Crystals of three elements: transverse speed of sound, bulk modulus and elastic constant C13

In this section I turn to 8 crystals of three elements. Their transverse speed of sound, bulk modulus and elastic constant C13, as listed below, come from calculations with PBEsol that I carried out in GPAW 26.7.0.

| crystal | transverse speed of sound (km/s) | bulk modulus (GPa) | C13 (GPa) |
|---|---|---|---|
| KHgSb (P6_3/mmc) | 1.6 | 24.2 | 8 |
| CaLiSb (P4/nmm) | 2.7 | 39.2 | 26 |
| SiGeSn2 (P3m1) | 2.1 | 52.9 | 34 |
| CuAuI2 (R3m) | 1.1 | 44.6 | 38 |
| GaAgSe2 (P-4m2) | 1.8 | 61.6 | 55 |
| AlAgS2 (P3m1) | 2.8 | 88.3 | 59 |
| MnAl2Mo3 (P4mm) | 3.6 | 202.3 | 155 |
| ZrTiN2 (R-3m) | 5.1 | 277.9 | 193 |

No crystal in the table exceeds ZrTiN2 in transverse speed of sound (5.1 km/s), and none falls below CuAuI2 (1.1 km/s). Looking down the table, I see that the crystals with a higher bulk modulus mostly show a higher transverse speed of sound too. A counterexample: GaAgSe2 (bulk modulus 61.6 GPa, transverse speed of sound 1.8 km/s) and CaLiSb (bulk modulus 39.2 GPa, transverse speed of sound 2.7 km/s). The bulk modulus of GaAgSe2 is higher, yet its transverse speed of sound is lower.